Here are 10 point defects in crystals that contain zirconium. For each I give the change in volume per atom, gap between filled and empty levels and distance to the site's neighbours as I calculated them at the PBE level with VASP 6.6.1.

```
crystal    crystal structure                      defect  change in volume (%)  gap between filled and empty levels (eV)  mean distance to neighbours (Å)
Zr3HfO8                P-42m  Ti-doped, cell of 24 atoms                  -2.4                                     3.416                             1.89
Zr2HfSiO8               Cmmm   V-doped, cell of 48 atoms                  -1.3                                     0.820                             2.00
Zr3GeO8                I-42m                     16.7% V                  -1.7                                     0.344                             1.86
ZrHf3O8                P-4m2   V-doped, cell of 24 atoms                  -2.6                                     0.064                             1.98
Li2ZrMoO6                 R3  Mg-doped, cell of 40 atoms                   0.4                                     0.000                             2.02
ZrHfTi2O8               Imm2  Nb-doped, cell of 36 atoms                   1.1                                     0.000                             2.01
BaSrZr2O6              I-42m                     16.7% N                   1.9                                     0.000                             2.19
Zr2TiSiO8              I-4m2  La-doped, cell of 36 atoms                   3.8                                     0.000                             2.42
ZrPtSi                  Pnma  Zn-doped, cell of 24 atoms                   0.1                                     0.000                             2.54
CaZrO3      cubic perovskite                    12.5% Nb                  -1.1                                     0.000                             2.02
```

I get the largest distance to the site's neighbours for Zn-doped ZrPtSi (2.54 Å) and the smallest distance to the site's neighbours for Zr3GeO8 with 16.7% V (1.86 Å). As far as I can see, distance to the site's neighbours tends to drop as gap between filled and empty levels rises in this set. One case that goes against this is Ti-doped Zr3HfO8 and Zr3GeO8 with 16.7% V: Ti-doped Zr3HfO8 has the larger gap between filled and empty levels of the two (3.416 eV against 0.344 eV), yet its distance to the site's neighbours of 1.89 Å is larger than the 1.86 Å of Zr3GeO8 with 16.7% V. I averaged the distance to the site's neighbours separately: 2.32 Å for the 3 crystals that contain silicon, and 2.00 Å for the rest.